We calculated the Young's modulus, transverse speed of sound and maximum zone-centre phonon frequency without LO shift of 10 crystals that contain manganese. The method was PET-OMat-S, and the program was UPET 0.3.1. The results are in the table.

```json
[
  {"crystal": "ZrMnO3", "structure": "R3c", "Young's modulus (GPa)": 171.63, "transverse speed of sound (km/s)": 3.555, "max. phonon at Γ, no LO shift (cm⁻¹)": 709.5},
  {"crystal": "Mn2Co2Ni3Pd", "structure": "Pmm2", "Young's modulus (GPa)": 186.91, "transverse speed of sound (km/s)": 2.839, "max. phonon at Γ, no LO shift (cm⁻¹)": 273.0},
  {"crystal": "YTa3Mn3Ge6", "structure": "P6mm", "Young's modulus (GPa)": 197.24, "transverse speed of sound (km/s)": 2.916, "max. phonon at Γ, no LO shift (cm⁻¹)": 287.8},
  {"crystal": "Mn2Ni", "structure": "I4/mmm", "Young's modulus (GPa)": 147.61, "transverse speed of sound (km/s)": 2.644, "max. phonon at Γ, no LO shift (cm⁻¹)": 247.2},
  {"crystal": "Mn4Pt5", "structure": "I4/mmm", "Young's modulus (GPa)": 139.70, "transverse speed of sound (km/s)": 1.891, "max. phonon at Γ, no LO shift (cm⁻¹)": 252.8},
  {"crystal": "Mn3CuAg2", "structure": "P3m1", "Young's modulus (GPa)": 94.81, "transverse speed of sound (km/s)": 2.079, "max. phonon at Γ, no LO shift (cm⁻¹)": 241.6},
  {"crystal": "MnFeNi5Pt", "structure": "Pmmm", "Young's modulus (GPa)": 234.46, "transverse speed of sound (km/s)": 2.955, "max. phonon at Γ, no LO shift (cm⁻¹)": 279.2},
  {"crystal": "Sr2MnTeO6", "structure": "C2/m", "Young's modulus (GPa)": 125.08, "transverse speed of sound (km/s)": 2.912, "max. phonon at Γ, no LO shift (cm⁻¹)": 662.5},
  {"crystal": "MnFe2Ni3", "structure": "C2/m", "Young's modulus (GPa)": 176.47, "transverse speed of sound (km/s)": 2.905, "max. phonon at Γ, no LO shift (cm⁻¹)": 275.2},
  {"crystal": "MnFe3", "structure": "Pmm2", "Young's modulus (GPa)": 343.11, "transverse speed of sound (km/s)": 3.896, "max. phonon at Γ, no LO shift (cm⁻¹)": 285.0}
]
```

We saw a tendency in the table. Where the maximum zone-centre phonon frequency without LO shift was higher, the transverse speed of sound was mostly higher too. Sr2MnTeO6 went against this. Its maximum zone-centre phonon frequency without LO shift was higher than that of MnFeNi5Pt (662.5 cm⁻¹ against 279.2 cm⁻¹). Yet its transverse speed of sound was lower: 2.912 km/s against 2.955 km/s. Compare YTa3Mn3Ge6 with MnFe3. Their maximum zone-centre phonon frequency without LO shift values were close, 287.8 cm⁻¹ and 285.0 cm⁻¹. Their transverse speed of sound values, 2.916 km/s and 3.896 km/s, were clearly apart.